# Survey of density, band gap and lattice parameter a across crystals with the cubic perovskite structure

For each of 8 crystals with the cubic perovskite structure, the density, band gap and lattice parameter a given in the table were obtained from WC calculations carried out with SIESTA.

| crystal | density (g/cm³) | band gap (eV) | a (Å) |
|---|---|---|---|
| CsSnF3 | 4.96 | 1.35 | 4.69 |
| ScAgO3 | 5.32 | 0.00 | 3.97 |
| SrCrO3 | 5.75 | 0.00 | 3.78 |
| CaNbO3 | 4.73 | 0.00 | 3.99 |
| SnPbO3 | 8.98 | 0.81 | 4.10 |
| TaAgO3 | 8.97 | 0.00 | 3.97 |
| LaMnO3 | 7.03 | 0.00 | 3.85 |
| CsPbF3 | 5.82 | 2.76 | 4.84 |

In the majority of cases, the crystals of larger lattice parameter a are also those of larger band gap. With a lattice parameter a of 4.84 Å, CsPbF3 stands at the top of the set. SrCrO3 stands at the bottom, with 3.78 Å.